# Table of ionisation energy and minimum direct gap for single layers

What follows are calculated ionisation energy and minimum direct gap for 7 single layers. I did the calculations in VASP at the MS2 level. Before these calculations I had relaxed the crystal structures with PBE.

```
crystal  ionisation energy (eV)  minimum direct gap (eV)
BiSbTe3                   5.336                    1.046
Hf2Se3S                   5.943                    0.900
BiSbS3                    6.044                    1.055
Bi2SeS2                   5.240                    1.510
Sn2Se3S                   6.292                    1.177
BiSbSe3                   5.739                    0.970
As2SeS2                   5.982                    2.647
```

I looked for a trend between minimum direct gap and ionisation energy, but the values look scattered. The spread in minimum direct gap is set by As2SeS2, at 2.647 eV, and Hf2Se3S, at 0.900 eV. Among the 3 crystals that contain antimony, the mean minimum direct gap is 1.024 eV, compared with 1.558 eV for the remaining ones.